# Calculated Debye temperature and Poisson's ratio of crystals that contain zirconium

Table below has 8 crystals that contain zirconium. Columns: Debye temperature and Poisson's ratio. All values calculated with PET-OMAD-S in UPET 0.3.1.

```
crystal     structure  elastic Debye temperature (K)  Poisson's ratio
ZrV3C4          Pm-3m                         807.22             0.24
ZrHf2NbN4        Cmmm                         529.57             0.27
Zr2Hf5C7         C2/m                         529.33             0.22
ZrMoSi2Ge2       Amm2                         469.73             0.25
ZrS2           Pca2_1                         372.68             0.31
ZrPt             Cmcm                         254.61             0.36
ZrNb2            Fmmm                         200.39             0.42
ZrTa             Cmmm                         155.67             0.43
```

For Debye temperature, ZrV3C4 is at the top with 807.22 K and ZrTa at the bottom with 155.67 K. As Debye temperature goes up, Poisson's ratio mostly goes down. A few rows do not fit. ZrV3C4 and Zr2Hf5C7 go against this. Debye temperature: 807.22 K for ZrV3C4, 529.33 K for Zr2Hf5C7. Poisson's ratio: 0.24 for ZrV3C4, 0.22 for Zr2Hf5C7. So ZrV3C4 has the higher Debye temperature but the higher Poisson's ratio.